Calculated values, r2SCAN in the unnamed plane-wave code: density and mean nearest-neighbour distance for 13 crystals that contain titanium, one row per crystal. The mean atomic mass is fixed by the formula, so it is not part of the calculated results.

| crystal | structure | density (g/cm³) | mean nearest-neighbour distance (Å) | mean atomic mass (u) |
|---|---|---|---|---|
| TiTl2F6 | P-3m1 | 6.53 | 2.11 | 63.40 |
| TiTaAl6 | P4/mmm | 5.18 | 2.70 | 48.84 |
| Ti2SiGeO8 | C2 | 2.22 | 1.70 | 27.04 |
| ZrTiO4 | P2/c | 4.37 | 1.95 | 33.85 |
| TiVSi4 | Amm2 | 4.34 | 2.47 | 35.19 |
| Zr2TiTaN4 | P4/mmm | 8.74 | 2.23 | 58.41 |
| Ti3GeO8 | P4/mmm | 5.22 | 2.07 | 28.69 |
| ZrTi2WGe4 | I-4m2 | 7.69 | 2.58 | 82.66 |
| Ti2Al9Ni2Cu2 | P3m1 | 4.19 | 2.49 | 38.87 |
| ZrTiRe4 | P6_3mc | 14.60 | 2.71 | 147.32 |
| ZrTiSi2Ge2 | C2 | 5.82 | 2.64 | 56.75 |
| Ti2CuAuSi4 | P-4m2 | 6.74 | 2.58 | 58.57 |
| Ti6CN5 | Cmmm | 5.34 | 2.11 | 30.77 |

ZrTiRe4 has the largest mean nearest-neighbour distance in the table (2.71 Å), and Ti2SiGeO8 has the smallest mean nearest-neighbour distance (1.70 Å). As a rough rule, a higher mean atomic mass comes with a larger mean nearest-neighbour distance in these crystals. Compare TiTl2F6 and TiTaAl6. The mean atomic mass of TiTl2F6 is higher (63.40 u against 48.84 u), and still its mean nearest-neighbour distance is smaller (2.11 Å against 2.70 Å). The same kind of break shows up for Zr2TiTaN4 and Ti2Al9Ni2Cu2. With 58.41 u, Zr2TiTaN4 has a higher mean atomic mass than Ti2Al9Ni2Cu2 with 38.87 u, but Zr2TiTaN4 ends up with the smaller mean nearest-neighbour distance, 2.23 Å versus 2.49 Å.